For each of 9 films with (100) faces, the minimum direct gap and electron affinity given in the table were obtained from PW91 calculations carried out with GPAW 26.7.0. The crystal structures used in these calculations had previously been relaxed with PBE.

| crystal | crystal structure | film | minimum direct gap (eV) | electron affinity (eV) |
|---|---|---|---|---|
| HfO2(100) | P4_2/nmc | 16.2 Å | 3.7 | 2.18 |
| SiGeO4(100) | Cmmm | 6.1 Å | 3.1 | 5.17 |
| Ta2O5(100) | Cmmm | 3.9 Å | 2.9 | 4.05 |
| AlBiO3(100) | C2/m | 11.8 Å | 2.6 | 3.48 |
| SnSiO4(100) | P-42_1m | 9.1 Å | 1.9 | 5.60 |
| Cu3I2Br(100) | Imm2 | 8.5 Å | 1.3 | 2.86 |
| SnO2(100) | Pbcn | 4.8 Å | 1.2 | 6.49 |
| GaInAsP(100) | Pmn2_1 | 8.3 Å | 1.2 | 3.98 |
| Pb3TeSe2(100) | Immm | 8.9 Å | 0.9 | 3.61 |

Taken across the table, electron affinity and minimum direct gap vary without any evident pattern between them. Of the crystals in the table, 6 contain oxygen. Their minimum direct gap averages 2.6 eV, against 1.1 eV for the others.